Listed below are 14 point defects in crystals that contain sulfur with their distance to the site's neighbours and change in volume per atom, calculated in the unnamed plane-wave code at the r2SCAN level.

```
crystal      crystal structure                      defect  mean distance to neighbours (Å)  change in volume (%)
ZnHgSeS                   Pmm2   I-doped, cell of 32 atoms                             2.94                 3.026
ZnS                zinc blende  Co-doped, cell of 54 atoms                             2.30                -0.207
Hg2SeS                    P3m1  Al-doped, cell of 32 atoms                             2.40                -0.691
Cd2SnSe2S                 P3m1                      25% Ga                             2.79                -1.698
CdS                zinc blende  Zr-doped, cell of 32 atoms                             2.51                 1.115
Mg2Zn4Te3S3                 Cm  Ga-doped, cell of 36 atoms                             2.53                 1.110
Sn3Pb3SeS5                  Cm                    11.1% Li                             2.91                -5.245
PdS                     P4_2/m  Sb-doped, cell of 32 atoms                             2.55                 2.237
Y4Te4SeS                  Imm2  Bi-doped, cell of 30 atoms                             3.20                 0.470
CaLa2S4                  I-42d   P-doped, cell of 28 atoms                             3.12                 0.277
HgS                zinc blende  Pd-doped, cell of 32 atoms                             2.39                -1.423
Zn2Cd2SeS3                 R3m  Hg-doped, cell of 48 atoms                             2.54                 0.100
ZnHgS2                  P6_3mc  Au-doped, cell of 32 atoms                             2.46                -1.051
InS                       Pnnm                    12.5% Te                             2.87                -6.431
```

In the table, the distance to the site's neighbours of Bi-doped Y4Te4SeS (3.20 Å) is the largest, and that of Co-doped ZnS (2.30 Å) the smallest. Within this table, knowing the distance to the site's neighbours of a crystal does not indicate its change in volume per atom. For I-doped ZnHgSeS and Sn3Pb3SeS5 with 11.1% Li, the distance to the site's neighbours nearly coincides (2.94 Å, 2.91 Å), while the change in volume per atom separates them (3.026 %, -5.245 %).